The calculations used PBE in VASP 6.6.1 and cover 7 crystals that contain oxygen. For each, the table gives the net spin moment per atom, mean nearest-neighbour distance and minimum optical phonon frequency.

| crystal | structure | net moment per atom (μB) | mean nearest-neighbour distance (Å) | min. optical phonon at Γ (cm⁻¹) |
|---|---|---|---|---|
| NaGdO2 | I4_1/amd | 1.8 | 2.3429 | 71.78 |
| CrFeO3 | R-3 | 0.4 | 1.9409 | 149.22 |
| LiMnAsO4 | I-4 | 0.7 | 1.8192 | 148.97 |
| Ba2TiTaO6 | P4/mmm | 0.0 | 2.1905 | 97.61 |
| HfV3O8 | P-4m2 | 0.2 | 1.9156 | −130.90 |
| SrMnO3 | P6_3/mmc | 0.6 | 2.0760 | −69.90 |
| InFeO3 | cubic perovskite | 0.6 | 2.0558 | −105.45 |

The minimum optical phonon frequency is highest for CrFeO3 and lowest for HfV3O8. We find no clear link between the minimum optical phonon frequency and the net spin moment per atom in this set. The table reports imaginary phonon frequencies with a negative sign. Any such frequency implies that the structure is not stable in this form.